This page collects calculated maximum atomic spin moment and elastic constant C11 for 8 crystals of four elements. The calculations were carried out in the unnamed plane-wave code at the HSE06 level. The mean atomic mass column is obtained from the formula alone, not from the calculations.

```
crystal,structure,max. spin moment of an atom (μB),mean atomic mass (u),C11 (GPa)
Ca2AlRuO6,Fm-3m,1.8,30.42,345
MnCoRhGe,F-43m,4.0,72.35,226
SrYFe2O5,P4/mmm,3.9,40.91,301
CaYFe2O5,P4/mmm,3.9,35.63,299
SrMnTeO6,P312,2.7,40.68,250
SrMnSO6,P312,2.7,30.07,303
Ba2AlRuO6,Fm-3m,1.8,49.87,265
SrMnWO6,P312,2.8,46.93,248
```

The elastic constant C11 of Ca2AlRuO6, 345 GPa, is the highest value in the table. At the other end, 226 GPa is obtained for MnCoRhGe. When the crystals are compared by mean atomic mass, those with the higher values are mostly found to have a lower elastic constant C11. An exception is found for Ca2AlRuO6 and SrMnSO6: the mean atomic mass of Ca2AlRuO6 is higher (30.42 u against 30.07 u), yet its elastic constant C11 is higher (345 GPa against 303 GPa). The 4 crystals that contain manganese have a mean elastic constant C11 of 257 GPa, the others one of 302 GPa.